## Density of states near the Fermi level and surface energy across films with (11-20) faces

The table below collects the density of states near the Fermi level and surface energy for 11 films with (11-20) faces, computed with PBEsol in VASP 6.6.1.

| crystal | crystal structure | film | DOS within 0.2 eV of the Fermi level (states/eV per atom) | surface energy (J/m²) |
|---|---|---|---|---|
| Lu(11-20) | hcp | 5.2 Å | 1.83 | 1.3 |
| PtRu(11-20) | WC type | 6.9 Å | 1.51 | 2.7 |
| ScInCu(11-20) | P6_3/mmc | 4.5 Å | 1.24 | 1.4 |
| TiTaC(11-20) | P3m1 | 6.1 Å | 0.80 | 3.3 |
| Re3N(11-20) | P-6m2 | 8.4 Å | 0.66 | 4.0 |
| TaNbCN(11-20) | P3m1 | 7.5 Å | 0.66 | 3.4 |
| LuYPCl(11-20) | R3m | 5.9 Å | 0.65 | 1.1 |
| Nb2CN(11-20) | P-3m1 | 10.5 Å | 0.56 | 3.3 |
| In2Ni2Au(11-20) | P3m1 | 8.6 Å | 0.53 | 1.2 |
| HfTaC2(11-20) | R-3m | 6.4 Å | 0.43 | 3.8 |
| Bi(11-20) | R-3m | 13.6 Å | 0.32 | 0.5 |

Nothing in the table has a surface energy above that of Re3N(11-20), 4.0 J/m², or below that of Bi(11-20), 0.5 J/m². Knowing the density of states near the Fermi level of one of these crystals wouldn't let us guess its surface energy with any confidence. A pair worth pointing out is TaNbCN(11-20) and LuYPCl(11-20), whose density of states near the Fermi level is nearly equal at 0.66 states/eV per atom and 0.65 states/eV per atom while their surface energy clearly isn't, at 3.4 J/m² and 1.1 J/m². Split the table into the 4 crystals that contain carbon and the others, and the mean surface energy is 3.4 J/m² for the first group and 1.7 J/m² for the second.